Crystals that contain selenium: elastic constant C12 and longitudinal speed of sound

This section treats 10 crystals that contain selenium. The table gives their elastic constant C12 and longitudinal speed of sound, each computed with PET-OMAD-S in UPET.

```
crystal	C12 (GPa)	longitudinal speed of sound (km/s)
Zn2HgTe2Se (I-4m2)	26.5	3.42
Ge4Te3Se (R3m)	21.2	3.47
Sn2Pb2TeSe3 (P4/mmm)	11.4	3.30
Cd4TeSe3 (P-43m)	42.0	3.41
Zn2Cd2TeSe3 (R3m)	38.7	3.71
SnPb2SeS2 (P-3m1)	29.7	3.46
GaHgSe2 (R-3m)	49.2	3.40
Pb2SeS (P4/mmm)	58.7	3.18
MgZnSe2 (R3m)	39.1	4.29
Zn2Cd4Te3Se3 (P3m1)	37.6	3.46
```

- The elastic constant C12 spans a range from 11.4 GPa for Sn2Pb2TeSe3 to 58.7 GPa for Pb2SeS.
- The data reveal no systematic link between the elastic constant C12 and the longitudinal speed of sound.
- The 6 crystals that contain tellurium have a mean elastic constant C12 of 29.6 GPa, the others one of 44.2 GPa.